All entries are calculated values: the lattice parameter a and formation energy of 7 crystals of space group Pmm2 that contain arsenic, computed with SevenNet-0 using SevenNet.

```
crystal       a (Å)  formation energy (eV/atom)
CaMgAsI        4.52                      -0.943
CaMgAsBr       4.46                      -1.087
CaMgAsCl       4.31                      -1.288
Al5GaAs6       4.05                      -0.476
Lu2Ga2SbAsP2   3.99                      -0.505
Al5BAs6        3.92                      -0.330
AlCd3Ni3As     3.61                      -0.042
```

Formation energy and lattice parameter a are negatively correlated in this set: crystals whose formation energy is higher mostly have a smaller lattice parameter a. One exception concerns CaMgAsI and CaMgAsCl. The formation energy is higher for CaMgAsI (-0.943 eV/atom) than for CaMgAsCl (-1.288 eV/atom), whereas the lattice parameter a is larger for CaMgAsI (4.52 Å) than for CaMgAsCl (4.31 Å). Replacing one element successively by those below it in its group raises the lattice parameter a at each step (CaMgAsCl 4.31 Å, CaMgAsBr 4.46 Å, CaMgAsI 4.52 Å).